Computed mean nearest-neighbour distance and density for crystals that contain gold

For 8 crystals that contain gold, the table lists mean nearest-neighbour distance and density. These are calculated values, obtained with PBEsol in Quantum ESPRESSO 7.5.

| crystal | mean nearest-neighbour distance (Å) | density (g/cm³) |
|---|---|---|
| LiAu2F4 (spinel) | 2.02 | 8.1 |
| Sc2Au2Se3O3 (C2) | 2.13 | 7.3 |
| Cu2Au3Pd2Si3 (P2/m) | 2.46 | 11.1 |
| Au3Pd4Sn2 (P-3m1) | 2.67 | 11.7 |
| AuPd (P2/m) | 2.79 | 16.0 |
| HfZnAu2 (Heusler) | 2.81 | 15.5 |
| LiCdAu6 (P4/mmm) | 2.83 | 16.2 |
| InAg3Au (R3m) | 2.87 | 11.8 |

The mean nearest-neighbour distance is largest for InAg3Au, at 2.87 Å, and smallest for LiAu2F4, at 2.02 Å. In most cases a larger mean nearest-neighbour distance goes with a higher density, although there are exceptions. Take InAg3Au and AuPd, which do not fit: the mean nearest-neighbour distance of InAg3Au is larger (2.87 Å, against 2.79 Å for AuPd), whilst its density is lower (11.8 g/cm³, against 16.0 g/cm³).